**Calculated effective hole mass and minimum direct gap of crystals of four elements**

VASP calculations with RPBE gave the effective hole mass and minimum direct gap of the 7 crystals of four elements in the table. All crystal structures had been relaxed with r2SCAN before these calculations. The mean atomic mass is given by the formula rather than calculated. These results say nothing about whether every crystal listed can be made. Some have only been proposed on paper.

| crystal | structure | hole mass (mₑ) | mean atomic mass (u) | minimum direct gap (eV) |
|---|---|---|---|---|
| NaCa4AsO3 | P-6m2 | 2.517 | 34 | 1.180 |
| RbCa4AsO3 | P-6m2 | 2.221 | 41 | 1.893 |
| CsCa4AsO3 | P-6m2 | 2.101 | 46 | 2.057 |
| Mg2GeSnO6 | R3 | 2.320 | 34 | 2.854 |
| CaZr2PbO6 | I-42m | 1.337 | 53 | 3.454 |
| BaZr2PbO6 | I-42m | 1.246 | 62 | 3.529 |
| Y2TaNbO8 | C2 | 1.847 | 48 | 4.016 |

The largest minimum direct gap belongs to Y2TaNbO8, at 4.016 eV, and the smallest minimum direct gap to NaCa4AsO3, at 1.180 eV. A larger minimum direct gap generally goes with a smaller effective hole mass here, though not in every case. An exception: Mg2GeSnO6 has a larger minimum direct gap than RbCa4AsO3 (2.854 eV against 1.893 eV), yet its effective hole mass is larger (2.320 mₑ against 2.221 mₑ). The 3 crystals that contain arsenic have a mean minimum direct gap of 1.710 eV, the others one of 3.463 eV.